### Fluorine-doped crystals that contain oxygen: calculated distance to the site's neighbours, density of states near the Fermi level and change in volume per atom

The distance to the site's neighbours, density of states near the Fermi level and change in volume per atom of 20 fluorine-doped crystals that contain oxygen have been calculated with PBEsol, using the unnamed code. The results are collected in the following table.

| crystal | crystal structure | defect | mean distance to neighbours (Å) | DOS within 0.4 eV of the Fermi level (states/eV per atom) | change in volume (%) |
|---|---|---|---|---|---|
| CsO2 | I4/mmm | F-doped, −2% biaxial strain in the (001) plane, cell of 24 atoms | 1.4843 | 1.270 | 0.286 |
| CaCu2O3 | Pmmn | F-doped, cell of 48 atoms | 1.9905 | 0.306 | 0.072 |
| HfWO5 | Pm | F-doped, cell of 28 atoms | 2.0002 | 0.061 | −0.759 |
| CuMoO4 | P-1 | F-doped, cell of 24 atoms | 2.0210 | 0.289 | −1.362 |
| LaCuO3 | R-3c | F-doped, cell of 40 atoms | 2.0489 | 0.268 | 0.973 |
| SrCuO2 | P4/mmm | F-doped, cell of 32 atoms | 2.0667 | 0.172 | 0.803 |
| SrCu2O3 | Cmmm | F-doped, cell of 36 atoms | 2.0810 | 0.315 | 0.592 |
| MgCu2O3 | Pmmn | F-doped, cell of 48 atoms | 2.0835 | 0.377 | 0.527 |
| TiIrO4 | Cmmm | F-doped, cell of 24 atoms | 2.0859 | 0.323 | 1.033 |
| SrCaIr3O8 | R3m | F-doped, cell of 26 atoms | 2.1204 | 0.444 | 0.749 |
| BaSrTa2O6 | P4/mmm | F-doped, cell of 40 atoms | 2.1300 | 0.258 | 0.611 |
| RuWO4 | P-42_1m | F-doped, cell of 24 atoms | 2.1394 | 0.326 | 1.645 |
| NbO | Pm-3m | F-doped, cell of 24 atoms | 2.1996 | 0.469 | 0.968 |
| Ba2TiNbO6 | P4/mmm | F-doped, cell of 30 atoms | 2.2031 | 0.246 | 0.756 |
| Ba2Nb5O9 | P4/mmm | F-doped, cell of 32 atoms | 2.2102 | 0.252 | 0.576 |
| Nb2Cu3O8 | P-1 | F-doped, cell of 26 atoms | 2.2212 | 0.275 | 0.934 |
| Ga2CO | R3m | F-doped, cell of 28 atoms | 2.2600 | 0.106 | 2.221 |
| Ba2IrO4 | I4/mmm | F-doped, cell of 35 atoms | 2.2640 | 0.407 | 0.877 |
| ZrHfCO | R3m | F-doped, cell of 28 atoms | 2.4503 | 0.314 | 1.017 |
| La5Sn3O | I4/mcm | F-doped, cell of 36 atoms | 2.4713 | 0.872 | −0.323 |

The density of states near the Fermi level does not follow the distance to the site's neighbours in any clear way here.